**Calculated formation energy and mean nearest-neighbour distance for crystals that contain titanium**

I calculated the formation energy and mean nearest-neighbour distance of 10 crystals that contain titanium with SevenNet-l3i5 in SevenNet, and the table below lists the results.

| crystal | structure | formation energy (eV/atom) | mean nearest-neighbour distance (Å) |
|---|---|---|---|
| TiCoAuMo | P4mm | -0.137 | 2.631 |
| Ti3Co8W | R3m | -0.301 | 2.462 |
| TiCrCoNiSb2 | R3m | -0.321 | 2.521 |
| Ti4Al7Co | Imm2 | -0.453 | 2.682 |
| Ti4Ni3P8 | P-4m2 | -0.849 | 2.359 |
| ZrHf6TiN8 | Cm | -1.726 | 2.249 |
| Ti3SnPb2O9 | P4/mmm | -2.251 | 2.144 |
| HfTiPb2O6 | I4/m | -2.424 | 2.138 |
| Ba2TiSnO6 | Fm-3m | -2.646 | 2.195 |
| Sr2TiSnO6 | Pmm2 | -2.660 | 2.111 |

Ti4Al7Co has the largest mean nearest-neighbour distance in the table, 2.682 Å, and Sr2TiSnO6 the smallest, 2.111 Å. There is a tendency for the mean nearest-neighbour distance to be larger in crystals whose formation energy is higher, but it does not hold for every pair. An exception I find is Ti3Co8W, whose formation energy (-0.301 eV/atom) is higher than that of Ti4Al7Co (-0.453 eV/atom) while its mean nearest-neighbour distance (2.462 Å) is smaller than that of Ti4Al7Co (2.682 Å).